Calculated density and mean nearest-neighbour distance, crystals that contain tungsten

For 7 crystals that contain tungsten, the density and mean nearest-neighbour distance were calculated with PBEsol+U using SIESTA. The results are tabulated below.

```
crystal,density (g/cm³),mean nearest-neighbour distance (Å)
MgWO4 (Cmcm),5.65,1.8322
TiWO5 (I4mm),4.23,1.8483
WSnO5 (I4mm),4.80,1.8594
ZrWO5 (I4mm),4.34,1.8681
Sr2NiWO6 (I4/m),6.98,2.0690
Ba2NiWO6 (Fm-3m),7.83,2.1298
Ba2ZnWO6 (Fm-3m),7.76,2.1357
```

Ba2ZnWO6 came out with the largest mean nearest-neighbour distance (2.1357 Å), while MgWO4 had the smallest mean nearest-neighbour distance (1.8322 Å). A higher density tended to go with a larger mean nearest-neighbour distance in this table. MgWO4 and ZrWO5 were one exception. Although MgWO4 had the higher density (5.65 g/cm³, against 4.34 g/cm³ for ZrWO5), its mean nearest-neighbour distance of 1.8322 Å was smaller than the 1.8681 Å of ZrWO5.